### Calculated gap between filled and empty levels and maximum atomic spin moment of silver-doped crystals

The gap between filled and empty levels and maximum atomic spin moment of 8 silver-doped crystals are shown below. They were computed with the unnamed code at the HSE06 level. All structures were first relaxed with r2SCAN. The values were then calculated on these structures.

```
crystal   crystal structure                      defect  gap between filled and empty levels (eV)  max. spin moment of an atom (μB)
Al2CoO4              spinel  Ag-doped, cell of 56 atoms                                      0.00                             2.618
BiFeO3                  R3c  Ag-doped, cell of 30 atoms                                      1.17                             4.074
Mg2Zn3O5               Imm2  Ag-doped, cell of 30 atoms                                      1.22                             0.376
SiO2                   Ibam  Ag-doped, cell of 54 atoms                                      1.34                             0.197
CaSO4                  Cmcm  Ag-doped, cell of 48 atoms                                      1.57                             0.574
MgMoO4                 C2/m  Ag-doped, cell of 24 atoms                                      1.77                             0.556
LaAlO3                 R-3c  Ag-doped, cell of 40 atoms                                      2.27                             0.886
Cu2GeO4            I4_1/amd  Ag-doped, cell of 28 atoms                                      2.29                             0.762
```

The smallest gap between filled and empty levels is found for Ag-doped Al2CoO4, with 0.00 eV. The largest is found for Ag-doped Cu2GeO4, with 2.29 eV. No clear link between the maximum atomic spin moment and the gap between filled and empty levels appears in these data.